## The surface energy and density of states near the Fermi level of films with (311) faces

Below are calculated values of the surface energy and density of states near the Fermi level for 6 films with (311) faces. The method is r2SCAN, and the program is GPAW 26.7.0.

| crystal | crystal structure | film | surface energy (J/m²) | DOS within 0.2 eV of the Fermi level (states/eV per atom) |
|---|---|---|---|---|
| Mg(311) | fcc | 8.1 Å | 0.780 | 0.46 |
| Al2Pd(311) | antifluorite | 5.3 Å | 1.661 | 0.63 |
| InPt3(311) | Cu3Au type | 6.0 Å | 1.703 | 0.77 |
| Cu3Pt(311) | Cu3Au type | 6.6 Å | 1.908 | 0.36 |
| Ni3Ge(311) | Cu3Au type | 5.3 Å | 2.216 | 0.97 |
| Ta(311) | bcc | 4.5 Å | 2.895 | 1.06 |

The surface energy and the density of states near the Fermi level tend to rise together. Where the surface energy is higher, the density of states near the Fermi level is mostly higher too. Cu3Pt(311) does not fit the pattern when set beside Al2Pd(311). Its surface energy is higher (1.908 J/m² against 1.661 J/m²). Its density of states near the Fermi level is lower (0.36 states/eV per atom against 0.63 states/eV per atom). Of all crystals in the table, Ta(311) has the highest surface energy, at 2.895 J/m². The lowest surface energy belongs to Mg(311), at 0.780 J/m².